Point defects in crystals that contain cobalt: maximum atomic spin moment and density of states near the Fermi level

In this experiment the maximum atomic spin moment and density of states near the Fermi level of 11 point defects in crystals that contain cobalt were computed with LDA, and VASP was used for all runs. The table collects the results. Structural relaxation was not part of these runs. It had been done before, with PBEsol.

| crystal | crystal structure | defect | max. spin moment of an atom (μB) | DOS within 0.4 eV of the Fermi level (states/eV per atom) |
|---|---|---|---|---|
| MnCo2Sn | Heusler | Rh-doped, cell of 32 atoms | 3.1 | 0.52 |
| MnFeCo2Ni4 | Pmm2 | 25% Cu | 2.9 | 1.08 |
| MnAlCo2 | Heusler | Ir-doped, cell of 32 atoms | 2.6 | 0.72 |
| Mn3Fe3Co2 | P-4m2 | 16.7% Ni | 2.4 | 1.42 |
| CoPt | P4/mmm | Pt vacancy, cell of 31 atoms | 1.8 | 1.36 |
| Co | fcc | Be-doped, cell of 27 atoms | 1.5 | 1.28 |
| Co7Cu3 | Amm2 | 14.3% Ni | 1.5 | 1.03 |
| CoSi2 | fluorite | Mn-doped, cell of 24 atoms | 0.5 | 0.44 |
| CoSi | CsCl type | Cu-doped, cell of 32 atoms | 0.3 | 0.77 |
| TaCo2 | cubic Laves | V-doped, cell of 24 atoms | 0.2 | 1.47 |
| GaCo | CsCl type | Sn-doped, cell of 32 atoms | 0.1 | 0.66 |

No crystal here exceeds Rh-doped MnCo2Sn in maximum atomic spin moment, which reaches 3.1 μB, and none falls below Sn-doped GaCo, which comes to 0.1 μB. For this set of crystals, knowing the density of states near the Fermi level says little about the maximum atomic spin moment. If only the 4 crystals that contain manganese are taken, the mean maximum atomic spin moment is 2.8 μB. For the crystals that remain it is 0.8 μB.